The table gives transverse speed of sound and volume per atom for 10 crystals of two elements, calculated with PBE+D3 in CP2K.

| crystal | transverse speed of sound (km/s) | volume per atom (Å³) |
|---|---|---|
| BaLi2 (P6/mmm) | 1.67 | 37.8 |
| LaPb3 (Cu3Au type) | 1.40 | 30.0 |
| Ba2S3 (I4_1md) | 1.85 | 29.5 |
| LaIn3 (Cu3Au type) | 2.01 | 26.8 |
| InP (zinc blende) | 2.57 | 26.2 |
| P2Se3 (R-3m) | 2.31 | 21.1 |
| GaP (zinc blende) | 3.53 | 20.6 |
| Ba2O3 (I4_1md) | 2.12 | 19.6 |
| SiC (wurtzite) | 7.75 | 10.4 |
| SiC (zinc blende) | 7.79 | 10.4 |

SiC (zinc blende) has the highest transverse speed of sound in the table, at 7.79 km/s, and LaPb3 the lowest, at 1.40 km/s. A larger volume per atom tends to go with a lower transverse speed of sound, though not in every case. InP and Ba2O3 are an exception. The volume per atom of InP, 26.2 Å³, exceeds that of Ba2O3, 19.6 Å³, yet the transverse speed of sound of InP is higher: 2.57 km/s against 2.12 km/s.